# Calculated layer spacing, interlayer binding energy and mean nearest-neighbour distance for sheets that contain antimony

The table below gives the layer spacing, interlayer binding energy and mean nearest-neighbour distance of 11 sheets that contain antimony, calculated with PBE+D3(BJ) in VASP.

```
crystal	form	layer spacing (Å)	binding energy of the two layers (J/m²)	mean nearest-neighbour distance (Å)
BiSbTeSe2	turned 180°, Se over Se	10.7849	0.2153	2.899
InSbTeSe2	parallel, Te over Se	10.3829	0.2487	2.849
ScSbTe2Se	parallel, Se over Te	10.6276	0.2506	2.846
ScSbTe3	turned 180°, Te over Te	10.8698	0.2645	2.924
ScSbTeSe2	turned 180°, Te over Se	10.3897	0.2668	2.803
ScGeSbSe4	turned 180°, Se over Sb	12.8375	0.3733	2.673
Sb2TeSe2	turned 180°, Se over Se	9.7918	0.4033	2.906
InSbTe3	parallel, Te over Sb	10.0077	0.4188	2.978
GaSbTeSe2	turned 180°, Se over Sb	9.5225	0.4400	2.762
Sb2Te2Se	parallel, Te over Te	9.7869	0.4513	2.952
BiSbTe3	parallel, Te over a deeper Te	10.0764	0.4557	3.057
```

Among these crystals, BiSbTe3 has the highest interlayer binding energy (0.4557 J/m²) and BiSbTeSe2 the lowest (0.2153 J/m²). In most cases, a crystal whose layer spacing is larger has a lower interlayer binding energy.

Compare ScGeSbSe4 with InSbTeSe2: the layer spacing is 12.8375 Å for ScGeSbSe4 and 10.3829 Å for InSbTeSe2, so ScGeSbSe4 has the larger layer spacing. Its interlayer binding energy, however, is higher, 0.3733 J/m² against 0.2487 J/m². The 4 crystals that contain scandium have a mean interlayer binding energy of 0.2888 J/m², while the others have a mean of 0.3762 J/m².